The table below lists the outward shift of the neighbours and maximum shift of a host atom of 8 point defects in crystals that contain platinum. All values were calculated with PBE in VASP 6.6.1.

| crystal | crystal structure | defect | mean outward shift of neighbours (Å) | max. shift of a host atom (Å) |
|---|---|---|---|---|
| PdPt | P4/mmm | Pt-on-Pd antisite, −0.75% biaxial strain in the (001) plane, cell of 32 atoms | 0.00 | 0.014 |
| CuPt | R-3m | Cu vacancy, cell of 31 atoms | -0.02 | 0.022 |
| Pt3Te5Se | R3 | Se-on-Te antisite (site 1 of 3), cell of 36 atoms | -0.03 | 0.044 |
| CsPt2Se3 | R-3m | Pt-on-Se antisite, cell of 24 atoms | 0.03 | 0.045 |
| PdPt2IrSi4 | Pm | Ir-on-Pt antisite (next to 2 Pd, 2 Pt and 6 Si), cell of 32 atoms | -0.02 | 0.061 |
| In6PtGe2O9 | Fm-3m | O vacancy (14-fold site), cell of 35 atoms | 0.00 | 0.068 |
| Fe6NiPt | Fm-3m | Pt vacancy, cell of 31 atoms | -0.07 | 0.074 |
| Sr4AuPt3As4 | Pmm2 | Pt vacancy (site 2 of 3), cell of 23 atoms | 0.08 | 0.079 |

Among these crystals, the maximum shift of a host atom is largest for the Pt vacancy in Sr4AuPt3As4 and smallest for the Pt-on-Pd antisite in PdPt, with values of 0.079 Å and 0.014 Å respectively. We find no clear connection between maximum shift of a host atom and outward shift of the neighbours among these crystals.